## Volume per atom and formation energy of crystals that contain zirconium

The volume per atom and formation energy tabulated here were calculated for 11 crystals that contain zirconium. The calculations used LDA and were run in VASP. Mean atomic masses are included for reference. They are fixed by the composition and do not come from the calculations.

| crystal | structure | mean atomic mass (u) | volume per atom (Å³) | formation energy (eV/atom) |
|---|---|---|---|---|
| ZrGe2SnO6 | P4/mmm | 45.1 | 13.005 | -1.873 |
| Ba2ZrPdO6 | Fm-3m | 56.8 | 13.127 | -2.825 |
| SrMg4Zr | P-6m2 | 46.0 | 24.840 | 0.113 |
| ZrHf2Se5S | P3m1 | 97.2 | 23.006 | -1.391 |
| ZrSnS4 | P2/m | 56.4 | 21.520 | -1.032 |
| ZrNi6Si4 | P-6m2 | 50.5 | 11.704 | -0.768 |
| Zr4HfCN4 | R-3m | 61.1 | 11.719 | -1.957 |
| ZrTiGe2 | P-6m2 | 71.1 | 17.097 | -0.494 |
| ZrO2 | P2_1/c | 41.1 | 11.383 | -3.896 |
| ZrHfO4 | R-3m | 55.6 | 10.474 | -3.914 |
| Zr3Si2 | P4/mbm | 66.0 | 17.906 | -0.960 |

In terms of volume per atom, SrMg4Zr (24.840 Å³) and ZrHfO4 (10.474 Å³) mark the two ends of the range. The formation energy and the volume per atom broadly rise together: entries whose formation energy is higher mostly have a volume per atom that is larger too.

One departure from the trend involves ZrNi6Si4 and Ba2ZrPdO6. The formation energy is -0.768 eV/atom for ZrNi6Si4 and -2.825 eV/atom for Ba2ZrPdO6, whereas the volume per atom is 11.704 Å³ and 13.127 Å³ respectively, so the volume per atom of ZrNi6Si4 is smaller despite its higher formation energy. In the same way, although the formation energy of ZrTiGe2 (-0.494 eV/atom) is higher than that of ZrHf2Se5S (-1.391 eV/atom), the volume per atom of ZrTiGe2 (17.097 Å³) is smaller than that of ZrHf2Se5S (23.006 Å³). The 4 crystals that contain oxygen have a mean volume per atom of 11.997 Å³, against 18.256 Å³ for the rest.